### Ionisation energy, band gap and electron affinity for films that contain phosphorus

The calculations covered 6 films that contain phosphorus. They were done in SIESTA 5.4.2 with PBE. The table records the ionisation energy, band gap and electron affinity for each. A prior relaxation with LDA supplied the crystal structures.

\begin{tabular}{lrrrrr}
\hline
crystal & crystal structure & film & ionisation energy (eV) & band gap (eV) & electron affinity (eV) \\
\hline
In5SbAs2P2(100) & I-4m2 & 4.3 Å & 4.6 & 1.3 & 3.4 \\
BaCuP(11-20) & P6\_3/mmc & 8.2 Å & 2.4 & 0.3 & 2.1 \\
InP(10-10) & wurtzite & 10.7 Å & 5.0 & 1.3 & 3.7 \\
Ga2AsP(11-20) & R3m & 3.9 Å & 5.2 & 1.7 & 3.5 \\
AlGa4As3P2(11-20) & R3m & 7.8 Å & 5.1 & 1.1 & 4.0 \\
AlIn4As2P3(11-20) & R3m & 4.1 Å & 5.2 & 1.8 & 3.4 \\
\hline
\end{tabular}

AlIn4As2P3(11-20) had the largest band gap in the table, 1.8 eV. BaCuP(11-20) had the smallest, 0.3 eV. We saw a tendency in the table. Where the ionisation energy was higher, the band gap was mostly larger too. Compare AlGa4As3P2(11-20) with In5SbAs2P2(100). The ionisation energy of AlGa4As3P2(11-20) was 5.1 eV, that of In5SbAs2P2(100) was 4.6 eV. The band gap came to 1.1 eV and 1.3 eV. So the band gap of AlGa4As3P2(11-20) was smaller, against the tendency.